The table covers 11 point defects in crystals that contain sulfur. Its columns give the change in volume per atom and distance to the site's neighbours. Every value comes from a calculation with PBEsol in the unnamed plane-wave code.

```
crystal	crystal structure	defect	change in volume (%)	mean distance to neighbours (Å)
AlAgS2	P3m1	5.56% Ge	0.42	2.499
CuInS2	I-42d	10% Pt	0.70	2.351
ZnS	wurtzite	B-doped, cell of 36 atoms	-1.98	1.988
Pt2TeSe2S	Cm	P-doped, cell of 36 atoms	-0.72	2.420
NbCu3S4	P-43m	Ir-doped, cell of 32 atoms	0.35	2.248
Pb2SeS	P4/mmm	Sn-doped, cell of 32 atoms	-0.20	2.969
Zn2Cd2HgS5	R3m	Ga-doped, cell of 40 atoms	1.10	2.406
HgSO4	Pmn2_1	12.5% In	0.33	2.160
PbS	rock salt	12.5% Ir	-5.78	2.472
Ag2HgSiSe2S2	C2	Cl-doped, cell of 32 atoms	3.24	2.099
HfSn3SeS7	R3m	Sb-doped, cell of 48 atoms	-0.16	2.597
```

Knowing the change in volume per atom of a crystal in this table says little about its distance to the site's neighbours.